## Crystals of space group Imm2: band gaps

The band gaps given here for 8 crystals of space group Imm2 were calculated, with PBE+D3(BJ) as the method and GPAW as the code. All structures were first relaxed with PBEsol and then used as they were. The mean atomic mass is listed for reference and follows from the formula, not from any calculation.

| crystal | mean atomic mass (u) | band gap (eV) |
|---|---|---|
| Mg2SnH2O5 | 24.93 | 2.443 |
| AlGa2N3 | 34.74 | 2.567 |
| AlIn2P3 | 58.26 | 1.417 |
| AlGa2Sb3 | 88.62 | 0.527 |
| AlIn2AsN2 | 59.93 | 0.000 |
| AlGaInP3 | 50.74 | 1.536 |
| Zn3SeS2 | 56.54 | 1.819 |
| GaIn4Sb3As2 | 104.41 | 0.000 |

For the 4 entries that contain indium, the band gap averages 0.738 eV. The remaining entries average 1.839 eV. In most cases, the crystal with the larger band gap has the lower mean atomic mass. Compare AlGa2N3 and Mg2SnH2O5: AlGa2N3 has a larger band gap, 2.567 eV against 2.443 eV, and still its mean atomic mass of 34.74 u is higher than the 24.93 u of Mg2SnH2O5.

These results say nothing about whether every crystal listed can actually be made. Some of them exist only on paper.